Densities of states near the Fermi level across crystals of space group R-3m

I calculated the densities of states near the Fermi level for 7 crystals of space group R-3m with r2SCAN+D3(BJ), using VASP 6.6.1, and put the results in the table below. Structural relaxation was done separately, with r2SCAN, before any of these values were calculated. The mean atomic mass column comes straight from the formula, not from the calculations.

```
crystal	DOS within 0.2 eV of the Fermi level (states/eV per atom)	mean atomic mass (u)
Li3Al2	0.182	15.0
MgSn2P2	0.252	64.7
MgSn2As2	0.240	82.3
MgSn2Sb2	0.247	101.0
GaInTe2	0.429	109.9
AgSn	0.320	113.3
MgSn2Bi2	0.285	135.9
```

The highest density of states near the Fermi level here belongs to GaInTe2, at 0.429 states/eV per atom. The lowest density of states near the Fermi level belongs to Li3Al2, at 0.182 states/eV per atom. Broadly, the crystals with a higher density of states near the Fermi level are the ones with a higher mean atomic mass, though there are exceptions.

One exception is GaInTe2 compared with MgSn2Bi2: the density of states near the Fermi level of GaInTe2 is higher (0.429 states/eV per atom against 0.285 states/eV per atom), but its mean atomic mass is lower, at 109.9 u against 135.9 u. For MgSn2P2 0.252 states/eV per atom, MgSn2As2 0.240 states/eV per atom, MgSn2Sb2 0.247 states/eV per atom, MgSn2Bi2 0.285 states/eV per atom, where only one element is replaced by the next one down its group, the density of states near the Fermi level changes direction along the way.